In the table below, 14 crystals of space group Pmc2_1 are listed together with their density, formation energy and mean nearest-neighbour distance, which were calculated with PET-OMAD-S using UPET. Unlike the other columns, the mean atomic mass was not calculated but derived from the formula.

```
crystal   mean atomic mass (u)  density (g/cm³)  formation energy (eV/atom)  mean nearest-neighbour distance (Å)
Zn3MoN4                   43.5            5.859                     -0.1714                               1.8740
NaHS                      18.7            1.439                     -0.6956                               1.8371
GaAlAs2                   61.6            4.483                     -0.3633                               2.4522
GaAlN2                    31.2            4.738                     -1.0520                               1.9095
ScVSiGe                   49.2            5.264                     -0.5212                               2.5058
Si3Ge                     39.2            3.163                      0.0093                               2.3577
GaAlSb2                   85.1            4.901                     -0.1147                               2.6469
Nb3BC                     60.3            8.364                     -0.5190                               2.1597
ScNbSi2                   48.5            5.038                     -0.8061                               2.5237
GaAlP2                    39.7            3.244                     -0.4770                               2.3561
ZrHfIn2                  124.8            9.380                     -0.1601                               2.8420
MgCdTe2                   98.0            4.814                     -0.5988                               2.7912
Pt2MoSi3                  95.1           10.864                     -0.6961                               2.4343
Cu3PS4                    43.7            4.186                     -0.2173                               2.1479
```

The formation energy ranges from -1.0520 eV/atom for GaAlN2 to 0.0093 eV/atom for Si3Ge. The values of the formation energy and of the mean nearest-neighbour distance show no evident relation to each other in this table.

Along GaAlN2 -1.0520 eV/atom, GaAlP2 -0.4770 eV/atom, GaAlAs2 -0.3633 eV/atom, GaAlSb2 -0.1147 eV/atom, where only one element moves down its group, each step is accompanied by a rise in the formation energy. NaHS (formation energy -0.6956 eV/atom, mean nearest-neighbour distance 1.8371 Å) and Pt2MoSi3 (formation energy -0.6961 eV/atom, mean nearest-neighbour distance 2.4343 Å) agree closely in the first property but not in the second.